For 10 crystals that contain oxygen, I calculated the refractive index and effective hole mass with LDA in VASP, and the results are in the table below. All structures had been relaxed beforehand with r2SCAN.

```
crystal,structure,long-wavelength refractive index,hole mass (mₑ)
CaGaAsO,P6_3mc,2.9,0.20
CaAlAsO,P6_3mc,2.6,0.32
Ba2TaAsO6,Fm-3m,2.5,0.34
Ti2SnPbO6,I4mm,2.6,0.63
Ca2SiGeO6,Fm-3m,2.0,0.88
Ca2TaAlO6,Fm-3m,2.1,1.12
Sr3HfTiO7,I4mm,2.2,1.39
ZnCO3,R-3c,1.9,1.66
Zn2SiSnO6,R3,2.1,2.35
HfZn2SiO6,R3,2.1,2.89
```

Broadly speaking, a crystal with a higher refractive index has a smaller effective hole mass, but the pattern is not strict. Compare Sr3HfTiO7 with Ca2SiGeO6. The refractive index of Sr3HfTiO7 is higher (2.2 against 2.0), and still its effective hole mass of 1.39 mₑ is larger than that of Ca2SiGeO6, which is 0.88 mₑ. A mean refractive index of 2.7 holds for the 3 crystals that contain arsenic, compared with 2.1 for the others.